## Results for crystals of three elements: shear modulus, bulk modulus and mean nearest-neighbour distance

Calculated with PBE in the unnamed code, the shear modulus, bulk modulus and mean nearest-neighbour distance of 8 crystals of three elements are collected in the table below.

| crystal | structure | shear modulus (GPa) | bulk modulus (GPa) | mean nearest-neighbour distance (Å) |
|---|---|---|---|---|
| InCuSe2 | I-42d | 21.67 | 53.4 | 2.498 |
| ScHO | Fddd | 56.47 | 123.4 | 2.063 |
| Mg3Cd2O5 | Immm | 71.15 | 137.1 | 2.162 |
| YSc2N3 | C2/m | 136.52 | 181.2 | 2.287 |
| Ti5SnN6 | C2/m | 149.25 | 231.3 | 2.133 |
| Zr2CN | P4/mmm | 173.88 | 237.8 | 2.324 |
| NbWMo2 | Heusler | 110.57 | 248.9 | 2.769 |
| TaNb2N3 | Cm | 238.80 | 320.4 | 2.223 |

In this table, the mean nearest-neighbour distance and the bulk modulus show no clear relation. The largest mean nearest-neighbour distance in the table belongs to NbWMo2, at 2.769 Å, and the smallest to ScHO, at 2.063 Å.